**Lattice parameter a, density, elastic constant C44 and density of states near the Fermi level for crystals of space group Pm-3m that contain nitrogen**

This table holds calculated lattice parameter a, density, elastic constant C44 and density of states near the Fermi level for 12 crystals of space group Pm-3m that contain nitrogen. The method was r2SCAN, and the program was VASP.

```
crystal	a (Å)	density (g/cm³)	C44 (GPa)	DOS within 0.2 eV of the Fermi level (states/eV per atom)
Hf4C3N	4.603	13.01	201.0	0.15
Ti4CN3	4.260	5.27	197.3	0.35
TiCr3N4	4.192	5.86	171.7	0.19
HfCr3N4	4.294	8.19	163.6	0.20
Hf4CN3	4.541	13.62	158.5	0.26
HfTi3N4	4.327	7.75	157.6	0.42
GaIn3N4	4.578	8.14	142.7	0.20
Hf3InN4	4.569	12.30	99.7	0.29
Sc3AlN	4.412	3.40	92.6	0.46
Sc3InN	4.463	4.92	90.3	0.48
Mg3GaN	4.251	3.39	71.1	0.28
Co4N	3.708	8.13	39.6	0.97
```

A higher density of states near the Fermi level usually goes with a lower elastic constant C44 in this table. Compare Ti4CN3 and GaIn3N4. Ti4CN3 has the higher density of states near the Fermi level, 0.35 states/eV per atom against 0.20 states/eV per atom. Its elastic constant C44, 197.3 GPa, is still higher than the 142.7 GPa of GaIn3N4.